Films that contain zinc, band gap, ionisation energy and electron affinity

Data: band gap, ionisation energy and electron affinity of 10 films that contain zinc, each value calculated in VASP with LDA.

```
crystal           crystal structure                    film  band gap (eV)  ionisation energy (eV)  electron affinity (eV)
Zn2TeSe(11-20)                 P3m1                   4.1 Å            2.7                   5.943                   3.255
Mg3ZnS4(110)                 P4/mmm                   5.1 Å            2.0                   5.676                   3.715
HgZnTe2(11-20)                  R3m                   4.4 Å            1.6                   5.348                   3.725
Zn2GeS4(101)                  I-42m                   4.7 Å            2.7                   6.488                   3.751
MgZn3CdS5(11-20)                R3m                   3.8 Å            2.5                   6.280                   3.769
ZnSe(110)               zinc blende                  11.8 Å            1.7                   5.813                   4.115
MgZn2CdO4(11-20)               P3m1                   4.9 Å            1.6                   6.096                   4.503
Zn2Ge2As3P(110)                   –   8 Å, P at the surface            0.4                   5.226                   4.863
InGaZnO4(11-20)                 R3m                   8.2 Å            1.4                   6.319                   4.870
Zn3Hg3H2F10(100)                  –  10 Å, H at the surface            0.3                   5.904                   5.608
```

The largest electron affinity belongs to Zn3Hg3H2F10(100) (5.608 eV), the smallest electron affinity to Zn2TeSe(11-20) (3.255 eV). In most cases, a crystal whose band gap is larger has a smaller electron affinity. Compare Zn2GeS4(101) with Mg3ZnS4(110): the band gap is 2.7 eV and 2.0 eV, so Zn2GeS4(101) has the larger band gap. The electron affinity of Zn2GeS4(101) (3.751 eV) is nevertheless larger than that of Mg3ZnS4(110) (3.715 eV). For the 3 crystals that contain sulfur, the electron affinity averages 3.745 eV, compared with 4.420 eV for all others.